Calculated values of Young's modulus and density for 9 crystals of two elements follow. All runs used BEEF-vdW in VASP.

| crystal | structure | Young's modulus (GPa) | density (g/cm³) |
|---|---|---|---|
| Hf3Pd5 | P4/mmm | 139.1 | 12.519 |
| PtSe | rock salt | 84.1 | 11.987 |
| PtS | rock salt | 91.2 | 11.492 |
| Ti3Pd5 | P4/mmm | 115.5 | 8.812 |
| BiO2 | C2/c | 74.8 | 8.788 |
| In2Rh | P4/mmm | 98.3 | 8.258 |
| TiNi3 | Cu3Au type | 235.2 | 7.819 |
| Ti3Cu | Pm-3n | 133.2 | 5.487 |
| TiO2 | Fd-3m | 47.2 | 1.776 |

Hf3Pd5 has the highest density in the table (12.519 g/cm³), and TiO2 has the lowest (1.776 g/cm³). Across these entries, density and Young's modulus vary without a clear connection.